### Point defects in crystals that contain chlorine: outward shift of the neighbours, defect formation energy and maximum shift of a host atom

The table below covers 7 point defects in crystals that contain chlorine. For each one it gives the outward shift of the neighbours, defect formation energy and maximum shift of a host atom as I computed them with SevenNet-0 in SevenNet.

\begin{tabular}{lrrrrr}
\hline
crystal & crystal structure & defect & mean outward shift of neighbours (Å) & defect formation energy (eV) & max. shift of a host atom (Å) \\
\hline
Li3BrCl2 & P3m1 & Cl-on-Br antisite (site 1 of 2), cell of 36 atoms & -0.13 & -0.5 & 0.15 \\
Li6ZnCl8 & Fm-3m & Zn-on-Li antisite, cell of 30 atoms & -0.08 & 2.2 & 0.12 \\
Na2Li4CdCl8 & I4/mmm & Cd-on-Na antisite, cell of 30 atoms & -0.05 & 1.9 & 0.33 \\
Cs2PtCl6 & Fm-3m & Cs vacancy, cell of 35 atoms & 0.05 & 4.3 & 0.06 \\
AgCl & rock salt & Ag vacancy, cell of 31 atoms & 0.11 & -1.2 & 0.11 \\
KCl & Immm & Cl vacancy, −1\% biaxial strain in the (110) plane, cell of 31 atoms & 0.15 & 2.7 & 0.17 \\
CdCl2 & – & Cl vacancy, sheet, cell of 35 atoms & 0.28 & 0.1 & 0.29 \\
\hline
\end{tabular}

In this set, the defect formation energy and the maximum shift of a host atom don't seem to be connected in any obvious way. The defects are neutral, and their energies refer to atoms exchanged with the pure elements.